Below are 14 oxygen vacancies. For each, the table gives gap between filled and empty levels and defect formation energy, calculated with PBEsol in CP2K.

```
crystal	crystal structure	defect	gap between filled and empty levels (eV)	defect formation energy (eV)
Rb2KTaO8	I-42m	O vacancy (site 2 of 2), cell of 23 atoms	3.14	0.077
BaSb2O6	P-31m	O vacancy, cell of 26 atoms	1.60	3.157
ScNbGe2O8	I-4	O vacancy (site 2 of 2), cell of 23 atoms	1.94	3.281
GeSnO4	Cmmm	O vacancy (next to 2 Ge and 1 Sn), cell of 23 atoms	1.57	3.344
Sc2GaInO6	P-3m1	O vacancy (next to 3 Ga and 1 Sc), cell of 29 atoms	1.43	3.834
ScGa2InO6	R3	O vacancy (site 2 of 2), cell of 39 atoms	2.05	3.993
Ga3InO6	Cm	O vacancy (site 4 of 6), cell of 29 atoms	1.68	4.194
CdCO3	R-3c	O vacancy, cell of 29 atoms	2.54	4.207
Mg5CdO6	C2/m	O vacancy (next to 2 Cd and 4 Mg), cell of 23 atoms	2.01	4.392
In2SiGeO7	Cm	O vacancy (site 4 of 5), cell of 32 atoms	1.47	5.072
MgZnO2	R-3m	O vacancy, cell of 63 atoms	1.77	5.150
ZrHf2TiO8	Pm	O vacancy (next to 1 Hf and 2 Zr), cell of 23 atoms	0.00	5.917
Na2AlGaO4	C2/m	O vacancy (next to 2 Al and 1 Ga), cell of 31 atoms	2.57	5.968
Mg5ZnO6	Cmmm	O vacancy (site 2 of 4), cell of 23 atoms	1.63	6.717
```

The highest defect formation energy belongs to the O vacancy in Mg5ZnO6 (6.717 eV). The lowest defect formation energy belongs to the O vacancy in Rb2KTaO8 (0.077 eV). Knowing the defect formation energy of a crystal here does not help predict its gap between filled and empty levels. The 3 crystals that contain magnesium have a mean defect formation energy of 5.420 eV. The others average 3.913 eV. The O vacancy in ZrHf2TiO8 and the O vacancy in Na2AlGaO4 have nearly the same defect formation energy, 5.917 eV and 5.968 eV. Their gap between filled and empty levels differs clearly: 0.00 eV against 2.57 eV. Each defect is neutral. The energies count atoms as exchanged with the pure elements.